# Table of mean nearest-neighbour distance and formation energy for crystals of four elements

This entry collects mean nearest-neighbour distance and formation energy for 15 crystals of four elements. The values come from PBEsol calculations carried out in Quantum ESPRESSO 7.5. No calculation is needed for the mean atomic mass, which is determined by the formula.

| crystal | structure | mean nearest-neighbour distance (Å) | mean atomic mass (u) | formation energy (eV/atom) |
|---|---|---|---|---|
| RbK2AuO | P4/mmm | 2.834 | 75 | -0.6653 |
| LiMgPdSn | F-43m | 2.782 | 64 | -0.6172 |
| Ga2In4Sb3As3 | P3m1 | 2.631 | 99 | -0.1103 |
| Cd4Te2SeS | Pm | 2.629 | 102 | -0.4448 |
| RuOs3GeSn3 | P1 | 2.559 | 138 | 0.2488 |
| Cd4P6ICl | C2 | 2.416 | 66 | -0.3255 |
| GaInCd4O6 | P2/m | 2.195 | 61 | -1.0929 |
| Sr2ZrRuO6 | I4/m | 2.109 | 46 | -2.6416 |
| La2TiNiO6 | Fm-3m | 2.084 | 48 | -2.8645 |
| Hf2Ti2VN5 | I4/mmm | 2.073 | 57 | -1.7577 |
| Nb2V3WC3 | R3 | 2.059 | 62 | -0.4649 |
| NbCuAg2O4 | P-6m2 | 2.039 | 55 | -0.9946 |
| Ti2ZnNiO6 | R3 | 1.901 | 32 | -2.3051 |
| In2GeSnO7 | Cm | 1.890 | 48 | -1.6424 |
| Mg2SiGeN4 | P2_1 | 1.854 | 26 | -1.0023 |

In terms of mean nearest-neighbour distance, RbK2AuO comes top with 2.834 Å and Mg2SiGeN4 bottom with 1.854 Å. As a rule, though not always, a higher mean atomic mass comes with a larger mean nearest-neighbour distance. RuOs3GeSn3 does not follow this pattern: its mean atomic mass is higher than that of RbK2AuO (138 u against 75 u), yet its mean nearest-neighbour distance is smaller (2.559 Å against 2.834 Å).